Below, the mean nearest-neighbour distance and bulk modulus are listed for 9 crystals that contain zinc. These values were obtained from calculations with PBEsol in the unnamed code.

```
crystal            mean nearest-neighbour distance (Å)  bulk modulus (GPa)
Zn2Sn2Sb3P (C2)                                 2.5078               52.12
ZnSnSbP (Cc)                                    2.4686               58.14
ZnAg2SnS4 (I-42m)                               2.3908               66.13
ZnCd5O6 (P31m)                                  2.0918              110.22
ZnCd2O3 (Cmc2_1)                                2.0366              116.40
ZnCdO2 (Cm)                                     2.0184              123.14
Zn2CdO3 (Cmc2_1)                                2.0029              130.84
ZnO (wurtzite)                                  1.9688              144.85
Zn2GaPN4 (I-4)                                  1.7868              195.37
```

The order of the crystals by mean nearest-neighbour distance is exactly the reverse of their order by bulk modulus, for every crystal in the table. The mean nearest-neighbour distance is largest for Zn2Sn2Sb3P (2.5078 Å) and smallest for Zn2GaPN4 (1.7868 Å).